For 6 crystals that contain nitrogen, the static permittivity and shear modulus were calculated with LDA using the unnamed plane-wave code, and the results are collected in the table below.

| crystal | structure | static relative permittivity | shear modulus (GPa) |
|---|---|---|---|
| Y2ScGaN4 | R-3m | 54.9 | 92.39 |
| Y2ScInN4 | R-3m | 51.1 | 114.53 |
| Sc3GaInN5 | R3m | 43.6 | 118.06 |
| Sc3In2N5 | R-3m | 42.6 | 125.74 |
| TiSi5N8 | I-4 | 11.3 | 100.42 |
| Al3BN4 | P-43m | 9.6 | 151.56 |

In terms of static permittivity, Y2ScGaN4 (54.9) and Al3BN4 (9.6) mark the two ends of the range. Taken as a whole, the table suggests that a lower shear modulus usually accompanies a higher static permittivity. One departure from the trend involves Sc3GaInN5 and TiSi5N8. The static permittivity is 43.6 for Sc3GaInN5 and 11.3 for TiSi5N8, whereas the shear modulus is 118.06 GPa and 100.42 GPa respectively, so the shear modulus of Sc3GaInN5 is higher despite its higher static permittivity. Splitting the table, the 3 entries that contain indium average 45.8 in static permittivity, compared with 25.3 for the others.